The table holds 12 crystals of space group R-3m with their density and band gap, all calculated with optB88-vdW using SIESTA 5.4.2.

```
crystal     density (g/cm³)  band gap (eV)
GePbCl4                 4.4           2.92
NaNbN2                  4.9           0.94
ScGaN2                  5.5           1.54
ZnSiN2                  5.7           2.22
Ga4Te5Se                6.0           0.00
ZnGeN2                  6.9           0.49
Bi4Te5Se                7.3           0.27
ZnSnN2                  7.5           0.29
NbMoN2                  8.5           0.00
RuMoN2                  9.2           0.00
Zr2Hf2AsC3              9.3           0.00
Nb2Mo3                  9.4           0.00
```

The density and the band gap tend to move in opposite directions in this table, although a few rows break the pattern. Compare ZnSnN2 and Ga4Te5Se. The density of ZnSnN2 is higher (7.5 g/cm³ against 6.0 g/cm³), and still its band gap is larger (0.29 eV against 0.00 eV). Replacing one element by the next in its group, ZnSiN2 2.22 eV, ZnGeN2 0.49 eV, ZnSnN2 0.29 eV, lowers the band gap each time. Taking only the 3 crystals that contain molybdenum, I get a mean band gap of 0.00 eV. The others give 0.96 eV.